We ran SevenNet-l3i5 calculations in SevenNet 0.13.0 for 14 crystals of space group R-3m, and the table gives their elastic constant C44, elastic constant C12 and longitudinal speed of sound.

| crystal | C44 (GPa) | C12 (GPa) | longitudinal speed of sound (km/s) |
|---|---|---|---|
| NaTaP2 | 42 | 45 | 4.304 |
| InCd2N | 13 | 48 | 3.184 |
| FeCoNi2 | 80 | 50 | 5.264 |
| InCu3O2 | 10 | 53 | 3.352 |
| Rh3Si2Se2 | 39 | 66 | 4.855 |
| Zr5Al2C3 | 75 | 86 | 6.462 |
| InCu2N | 18 | 93 | 3.886 |
| Ca4ZnO5 | 50 | 96 | 6.553 |
| Ir3Sn2S2 | 32 | 102 | 3.714 |
| Ga3InCd2O8 | 44 | 107 | 5.812 |
| Hf8C5 | 80 | 110 | 4.787 |
| SiGe5N8 | 137 | 136 | 8.492 |
| Zr4HfO10 | 141 | 155 | 7.264 |
| TaCrC2 | 158 | 248 | 6.708 |

In most pairs, the crystal with the higher elastic constant C44 also has the higher longitudinal speed of sound. Compare Hf8C5 with Ga3InCd2O8. With 80 GPa, Hf8C5 has a higher elastic constant C44 than Ga3InCd2O8 (44 GPa), and still its longitudinal speed of sound of 4.787 km/s is lower than that of Ga3InCd2O8, which is 5.812 km/s. For the 4 crystals that contain indium, the mean longitudinal speed of sound is 4.059 km/s. For all other crystals it is 5.840 km/s.